# Minimum direct gap and c-axis lattice thermal conductivity at 300 K of crystals of space group P3m1 that contain phosphorus

The following table gathers 13 crystals of space group P3m1 that contain phosphorus. For each of them, the minimum direct gap and c-axis lattice thermal conductivity at 300 K were obtained by calculation with PBEsol in the unnamed plane-wave code.

| crystal | minimum direct gap (eV) | c-axis lattice thermal conductivity at 300 K (W/(m K)) |
|---|---|---|
| AlGaSbP | 0.245 | 19.8 |
| AlIn5As3P3 | 0.308 | 13.8 |
| Al2In4As5P | 0.313 | 9.5 |
| Al6SbAs3P2 | 0.460 | 12.2 |
| Al6SbAs4P | 0.526 | 15.3 |
| Al3SbAsP | 0.644 | 18.0 |
| AlGa5As2P4 | 0.881 | 13.1 |
| Ga4AsP3 | 0.943 | 35.6 |
| AlIn3P4 | 1.043 | 25.0 |
| AlIn2P3 | 1.166 | 25.2 |
| B3SbAsP | 1.469 | 86.4 |
| Al6As5P | 1.695 | 29.1 |
| Al5GaP6 | 2.113 | 29.2 |

As a broad tendency, the crystals with the larger minimum direct gap are also those with the higher c-axis lattice thermal conductivity at 300 K, but the tendency admits exceptions. Exceptions exist, and AlGa5As2P4 and AlGaSbP provide one. Although AlGa5As2P4 has the larger minimum direct gap of the two, 0.881 eV against 0.245 eV, its c-axis lattice thermal conductivity at 300 K of 13.1 W/(m K) is lower than that of AlGaSbP, 19.8 W/(m K). The c-axis lattice thermal conductivity at 300 K spans a range from 9.5 W/(m K) for Al2In4As5P up to 86.4 W/(m K) for B3SbAsP.

It should be kept in mind that such calculations say nothing about whether each of these crystals can actually be made. Some of them exist only on paper.